For this part of the report, 10 crystals that contain ruthenium were calculated with r2SCAN+rVV10 in the unnamed code, and their density of states near the Fermi level and formation energy are given in the table.

| crystal | DOS within 0.2 eV of the Fermi level (states/eV per atom) | formation energy (eV/atom) |
|---|---|---|
| PtRu2 (P-62m) | 1.157 | 0.0643 |
| PtRu3 (Cu3Au type) | 0.955 | 0.0577 |
| ZrTaNbRu3 (P4mm) | 0.839 | -0.4237 |
| TaNbRu3W (P4mm) | 0.788 | -0.1259 |
| Cr3RuCN3 (P3m1) | 0.704 | -0.2133 |
| Ti5Ru3 (P4/mmm) | 0.669 | -0.6464 |
| RuMo3CN3 (P3m1) | 0.617 | -0.2009 |
| TiRuGe (P-62m) | 0.558 | -0.6923 |
| Al3NiRu2 (P4/mmm) | 0.529 | -0.7194 |
| Al3NiIrRu (P4mm) | 0.249 | -0.8356 |

At the top end, the formation energy of PtRu2 was 0.0643 eV/atom. At the bottom end was Al3NiIrRu, with a formation energy of -0.8356 eV/atom. I found that a higher formation energy usually went together with a higher density of states near the Fermi level. An exception to this was RuMo3CN3: its formation energy (-0.2009 eV/atom) was higher than that of ZrTaNbRu3 (-0.4237 eV/atom), but its density of states near the Fermi level (0.617 states/eV per atom) was lower than that of ZrTaNbRu3 (0.839 states/eV per atom).